For 11 crystals that contain copper, the mean nearest-neighbour distance and density were calculated with PBEsol using VASP 6.6.1, and the results are collected below. Calculations of this kind do not show whether all of these crystals can be made. Some of them exist only on paper.

| crystal | structure | mean nearest-neighbour distance (Å) | density (g/cm³) |
|---|---|---|---|
| HfTiCu2Ge2 | Cmcm | 2.55 | 9.231 |
| CuAg3O2 | R-3m | 1.93 | 7.213 |
| Tl2Cu2SnS4 | Ibam | 2.50 | 6.599 |
| Al4NiCu2Ru | Pmmm | 2.53 | 6.466 |
| CdCu2SnSe4 | I-4 | 2.45 | 5.810 |
| ScIn2Cu3O6 | C2/m | 1.91 | 5.806 |
| FeCuRh4S8 | F-43m | 2.27 | 5.715 |
| CdCu4S5 | R3m | 2.25 | 4.806 |
| AlCuTeS | P-4 | 2.39 | 4.680 |
| K2CuPbCl6 | Fm-3m | 2.67 | 3.483 |
| Li3Cu2Cl5 | C2/m | 2.31 | 2.826 |

- Of all entries, HfTiCu2Ge2 has the highest density, at 9.231 g/cm³, and Li3Cu2Cl5 the lowest density, at 2.826 g/cm³.
- No clear trend connects density with mean nearest-neighbour distance in this set.
- For CdCu2SnSe4 and ScIn2Cu3O6, the density is almost the same, 5.810 g/cm³ and 5.806 g/cm³, whereas the mean nearest-neighbour distance is clearly different, 2.45 Å and 1.91 Å.